## Crystals that contain oxygen compared by net spin moment per atom and formation energy

For 10 crystals that contain oxygen, the net spin moment per atom and formation energy were computed at the PBE level with CP2K 2026.2. The table gives the results. The mean atomic mass is not a result of the calculations. It follows directly from the formula.

```
crystal             net moment per atom (μB)  formation energy (eV/atom)  mean atomic mass (u)
AlFeAs2O6 (R3m)                         0.50                       -1.53                    33
AlNi2O4 (I4_1/amd)                      0.00                       -1.49                    30
Cr3FeCo2O8 (R-3m)                       1.14                       -1.59                    33
BaCaMn2O6 (P-6m2)                       0.60                       -2.22                    38
NbRuPb2O6 (I4/m)                        0.10                       -1.56                    70
TaCrO4 (Cmmm)                           0.50                       -2.56                    49
MnCo6O8 (Fm-3m)                         1.36                       -0.87                    36
YMnO3 (P6_3/mmc)                        0.80                       -2.72                    38
Sr2MnFeO6 (P4/mmm)                      0.68                       -2.15                    38
CrWO6 (P4/mmm)                          0.00                       -1.66                    41
```

Among the 4 crystals that contain manganese, the net spin moment per atom averages 0.86 μB. Outside this group the average is 0.37 μB. In these data, the net spin moment per atom does not follow the mean atomic mass in any clear way.